### Computed formation energy, mean nearest-neighbour distance and minimum direct gap for crystals that contain aluminium

Listed here are 10 crystals that contain aluminium together with their formation energy, mean nearest-neighbour distance and minimum direct gap, which were computed with mBEEF using VASP 6.6.1.

| crystal | formation energy (eV/atom) | mean nearest-neighbour distance (Å) | minimum direct gap (eV) |
|---|---|---|---|
| AlAgS2 (P6_3/mmc) | −0.85 | 2.3713 | 2.507 |
| ZnAlPS (R3m) | −0.84 | 2.3174 | 2.868 |
| AlAuS2 (P6_3/mmc) | −0.84 | 2.3126 | 2.380 |
| AlCuS2 (P6_3/mmc) | −0.82 | 2.2165 | 2.269 |
| AlSe (Pnnm) | −0.76 | 2.4237 | 2.088 |
| Al2GaAsP2 (Imm2) | −0.64 | 2.3880 | 2.117 |
| GaAlP2 (R3m) | −0.62 | 2.3619 | 2.413 |
| Al2CdTe4 (P-42m) | −0.57 | 2.6727 | 1.956 |
| Al2GaSbP2 (Imm2) | −0.48 | 2.4331 | 1.241 |
| Al2In4As5P (P3m1) | −0.42 | 2.5237 | 0.784 |

Among the entries, ZnAlPS has the largest minimum direct gap at 2.868 eV, while Al2In4As5P has the smallest, at 0.784 eV. In general, a higher formation energy goes along with a smaller minimum direct gap in this set. The tendency does not hold for every pair. GaAlP2 has the higher formation energy (−0.62 eV/atom against −0.82 eV/atom for AlCuS2), yet its minimum direct gap of 2.413 eV is larger than that of AlCuS2, at 2.269 eV. For the 4 crystals that contain sulfur, the mean minimum direct gap comes to 2.506 eV, and for the others to 1.766 eV. The series AlCuS2 2.269 eV, AlAgS2 2.507 eV, AlAuS2 2.380 eV shows no steady trend in the minimum direct gap down the group.